# Results for crystals of space group P4/mmm that contain selenium: maximum zone-centre phonon frequency without LO shift and volume per atom

This table holds calculated maximum zone-centre phonon frequency without LO shift and volume per atom for 17 crystals of space group P4/mmm that contain selenium. The calculations used PBEsol and were run in the unnamed plane-wave code. Mean atomic mass comes from the chemical formula, not from the calculations.

```
crystal     max. phonon at Γ, no LO shift (cm⁻¹)  volume per atom (Å³)  mean atomic mass (u)
TeSe                                         148                 26.40                 103.3
BaYSe2F                                      431                 26.36                  80.6
K3Ta2NbSe9                                   243                 25.74                  85.5
KNaTa2Se6                                    259                 25.53                  89.8
CdPbSe2                                      128                 25.39                 119.4
CdSnSe2                                      128                 24.16                  97.3
PtPbTeSe                                     177                 23.94                 152.2
MgPbSeS                                      192                 23.77                  85.6
CaCuSe2                                      246                 22.22                  65.4
CdGeSe2                                      157                 21.88                  85.7
CdPtTeSe                                     179                 21.55                 128.5
Cd2SeS                                       201                 20.99                  84.0
Mg2ZnCdSe4                                   212                 20.42                  67.8
Mg5ZnSe6                                     272                 19.92                  55.1
BaZrSeO2                                     334                 19.26                  67.9
CaPd5Se                                      237                 16.59                  93.0
ZnPd5Se                                      231                 15.23                  96.6
```

The mean atomic mass is 67.8 u for Mg2ZnCdSe4 and 67.9 u for BaZrSeO2, almost equal. The maximum zone-centre phonon frequency without LO shift, however, is 212 cm⁻¹ and 334 cm⁻¹. In most cases, the crystal with the higher mean atomic mass has the lower maximum zone-centre phonon frequency without LO shift.

KNaTa2Se6 and Mg2ZnCdSe4 go against this tendency. KNaTa2Se6 has the higher mean atomic mass of the two (89.8 u against 67.8 u). Yet its maximum zone-centre phonon frequency without LO shift is higher: 259 cm⁻¹ against 212 cm⁻¹. Mean maximum zone-centre phonon frequency without LO shift: 168 cm⁻¹ for the 6 crystals that contain cadmium, 252 cm⁻¹ for the rest.